Maximum atomic spin moment and density of states near the Fermi level of point defects in crystals that contain cobalt

Below are the maximum atomic spin moment and density of states near the Fermi level of 10 point defects in crystals that contain cobalt. The calculations used PBEsol as implemented in the unnamed plane-wave code.

```
crystal	crystal structure	defect	max. spin moment of an atom (μB)	DOS within 0.4 eV of the Fermi level (states/eV per atom)
ZrTiCoSi2	I-4m2	Si-on-Ti antisite, cell of 25 atoms	0.7	0.795
FeCo5	Cm	5% Ru	2.3	1.311
Co3Ru2Si5	P4/mmm	Co-on-Si antisite (site 3 of 3), cell of 40 atoms	1.1	0.582
TiNbCo4	F-43m	Co-on-Nb antisite, cell of 24 atoms	1.2	1.470
Co5Cu	Pmn2_1	10% Fe	2.4	1.004
GaFe3Co4	P4/mmm	Ga-on-Fe antisite (site 3 of 3), cell of 32 atoms	2.8	0.639
ZnCoO2	P-4m2	O interstitial, cell of 33 atoms	2.1	0.460
FeCo	CsCl type	Fe vacancy, cell of 31 atoms	2.8	0.632
FeCo2Si	Heusler	Ru-doped, cell of 32 atoms	2.8	1.018
Co	hcp	close pair of Sb dopants, cell of 36 atoms	1.7	0.994
```

The density of states near the Fermi level does not follow the maximum atomic spin moment in any clear way here. Averaged over the 4 crystals that contain iron, the maximum atomic spin moment is 2.7 μB. For the rest it is 1.5 μB.